# A comparison of mean nearest-neighbour distance and density of states near the Fermi level for crystals of space group P-62m

The 6 crystals of space group P-62m in the table below are compared by their mean nearest-neighbour distance and density of states near the Fermi level, which were computed with SIESTA at the AM05 level.

```
crystal  mean nearest-neighbour distance (Å)  DOS within 0.2 eV of the Fermi level (states/eV per atom)
TaN                                   2.0746                                                       0.10
InPd5                                 2.7618                                                       0.78
InAg5                                 2.8900                                                       0.27
Cu2Si                                 2.4413                                                       0.20
Pd2Si                                 2.4670                                                       0.20
InCu5                                 2.5631                                                       0.30
```

Crystals with a larger mean nearest-neighbour distance tend to have a higher density of states near the Fermi level as well, although this is a general tendency and not a strict rule. One exception can be seen when comparing InAg5 with InPd5. Although InAg5 has the larger mean nearest-neighbour distance (2.8900 Å against 2.7618 Å), its density of states near the Fermi level of 0.27 states/eV per atom is lower than that of InPd5, which is 0.78 states/eV per atom. The mean nearest-neighbour distance ranges from 2.0746 Å for TaN, which has the smallest mean nearest-neighbour distance, up to 2.8900 Å for InAg5, which has the largest mean nearest-neighbour distance.